For 15 copper-doped crystals, the table gives density of states near the Fermi level and substitution energy as calculated with PBEsol in Quantum ESPRESSO 7.5.

| crystal | crystal structure | defect | DOS within 0.4 eV of the Fermi level (states/eV per atom) | substitution energy (eV) |
|---|---|---|---|---|
| MnAu | CsCl type | Cu-doped, cell of 32 atoms | 0.610 | -0.29 |
| Ag5Pb2O6 | P-31m | Cu-doped, cell of 26 atoms | 0.144 | -0.26 |
| Co3NiSi3Ge | R3 | Cu-doped, cell of 32 atoms | 0.337 | -0.06 |
| Hg2TeS | R3m | Cu-doped, cell of 28 atoms | 0.160 | -0.06 |
| Al4NiRu | R-3m | Cu-doped, cell of 24 atoms | 0.459 | 0.12 |
| Ti2Zn | I4/mmm | Cu-doped, cell of 27 atoms | 0.906 | 0.17 |
| NiTe | NiAs type | Cu-doped, +0.5% biaxial strain in the (0001) plane, cell of 32 atoms | 0.618 | 0.37 |
| TaNbAl6 | Cmmm | Cu-doped, cell of 32 atoms | 0.249 | 0.48 |
| Ir | fcc | Cu-doped, cell of 27 atoms | 0.957 | 0.79 |
| Al6Co | I4/mmm | Cu-doped, cell of 35 atoms | 0.425 | 0.82 |
| TiPd2WSi4 | P4/mmm | Cu-doped, cell of 32 atoms | 0.461 | 0.93 |
| NiAs2 | Pnnm | Cu-doped, cell of 24 atoms | 0.386 | 1.11 |
| MgAg3 | I4/mmm | Cu-doped, cell of 32 atoms | 0.287 | 1.12 |
| CoPdSi4 | P4/mmm | Cu-doped, cell of 24 atoms | 0.245 | 1.27 |
| CoNiSi4 | Pmmn | Cu-doped, cell of 24 atoms | 0.197 | 2.17 |

The density of states near the Fermi level does not follow the substitution energy in any clear way here. The density of states near the Fermi level ranges from 0.144 states/eV per atom for Cu-doped Ag5Pb2O6 to 0.957 states/eV per atom for Cu-doped Ir. The energies given are for neutral defects whose atoms come from or go to the pure elements.